For 10 beryllium vacancies, we calculated the outward shift of the neighbours, defect formation energy and maximum shift of a host atom with PBEsol in VASP, and the results are gathered in the table below.

\begin{tabular}{lrrrrr}
\hline
crystal & crystal structure & defect & mean outward shift of neighbours (Å) & defect formation energy (eV) & max. shift of a host atom (Å) \\
\hline
BeSe & wurtzite & Be vacancy, −3\% biaxial strain in the (0001) plane, cell of 35 atoms & -0.065 & 1.6 & 0.110 \\
Be3Cd3SeS5 & P3m1 & Be vacancy (site 3 of 3), cell of 35 atoms & 0.293 & 3.9 & 0.385 \\
TiBe12 & I4/mmm & Be vacancy (10-fold site), cell of 25 atoms & -0.020 & 1.6 & 0.082 \\
MnBe2 & P6\_3/mmc & Be vacancy (site 1 of 2), cell of 35 atoms & -0.056 & 2.0 & 0.060 \\
TiVBe4 & F-43m & Be vacancy, cell of 23 atoms & 0.025 & 2.4 & 0.073 \\
BeAu & P2\_13 & Be vacancy, cell of 31 atoms & -0.012 & 0.9 & 0.047 \\
Be5SO4 & R3m & Be vacancy (site 4 of 5), cell of 39 atoms & 0.136 & 3.0 & 0.235 \\
Be4NiSi & F-43m & Be vacancy, cell of 23 atoms & -0.058 & 0.1 & 0.071 \\
HfBe2 & P6/mmm & Be vacancy, cell of 35 atoms & 0.104 & 1.5 & 0.206 \\
K2Be2AsP & P-6m2 & Be vacancy (next to 3 P), cell of 23 atoms & 0.186 & 2.1 & 0.186 \\
\hline
\end{tabular}

Crystals with a larger maximum shift of a host atom mostly have a larger outward shift of the neighbours as well, although this is a tendency rather than a strict rule. Compare the Be vacancy in BeSe with the Be vacancy in BeAu. Although the maximum shift of a host atom of the Be vacancy in BeSe (0.110 Å) is larger than that of the Be vacancy in BeAu (0.047 Å), the outward shift of the neighbours of the Be vacancy in BeSe (-0.065 Å) is smaller than that of the Be vacancy in BeAu (-0.012 Å).

All defects considered here are neutral. Their energies are given for atoms exchanged with the pure elements.